# Calculated transverse speed of sound, longitudinal speed of sound, Young's modulus and mean nearest-neighbour distance of crystals that contain tin

Here we give the transverse speed of sound, longitudinal speed of sound, Young's modulus and mean nearest-neighbour distance of 6 crystals that contain tin. The values come from PBE+D3 calculations in CP2K.

| crystal | structure | transverse speed of sound (km/s) | longitudinal speed of sound (km/s) | Young's modulus (GPa) | mean nearest-neighbour distance (Å) |
|---|---|---|---|---|---|
| In2Ag4SnSb | Pmm2 | 1.11 | 3.04 | 30 | 2.924 |
| GeSn2Sb | Cm | 1.74 | 3.43 | 55 | 2.862 |
| SiSnC2 | R3m | 4.31 | 7.12 | 229 | 1.828 |
| ZnSnN2 | P-4m2 | 3.23 | 5.85 | 169 | 2.076 |
| GaGeSn2 | Cm | 1.69 | 3.45 | 51 | 2.769 |
| LaSn3 | Cu3Au type | 1.94 | 3.58 | 72 | 3.400 |

The transverse speed of sound and the longitudinal speed of sound tend to rise together. A higher transverse speed of sound usually comes with a higher longitudinal speed of sound. Compare GeSn2Sb and GaGeSn2: transverse speed of sound 1.74 km/s and 1.69 km/s, longitudinal speed of sound 3.43 km/s and 3.45 km/s. Here the crystal with the higher transverse speed of sound has the lower longitudinal speed of sound, against the trend. SiSnC2 has the highest longitudinal speed of sound in the table, 7.12 km/s. In2Ag4SnSb has the lowest, 3.04 km/s.